Crystals of space group P4mm compared by elastic constant C12, volume per atom and elastic constant C11

Here are 7 crystals of space group P4mm, with their elastic constant C12, volume per atom and elastic constant C11 as calculated with PBEsol using VASP. Not every crystal listed here is guaranteed to be makeable. Calculations of this kind cannot settle that, and some exist only on paper.

| crystal | C12 (GPa) | volume per atom (Å³) | C11 (GPa) |
|---|---|---|---|
| LiNbO3 | 46.12 | 12.380 | 291 |
| MnFeNiPt | 69.67 | 12.561 | 348 |
| SrMg2N2 | 14.18 | 16.207 | 182 |
| YPd3Ge | 84.11 | 17.790 | 180 |
| ZnAlPb | 29.40 | 22.067 | 85 |
| CsKHCl | 11.50 | 32.882 | 24 |
| CsRbICl | 13.11 | 46.811 | 20 |

Where the elastic constant C11 is higher, the volume per atom is mostly smaller. MnFeNiPt and LiNbO3 go against this tendency. MnFeNiPt has the higher elastic constant C11 (348 GPa against 291 GPa), yet its volume per atom is larger than that of LiNbO3: 12.561 Å³ compared with 12.380 Å³.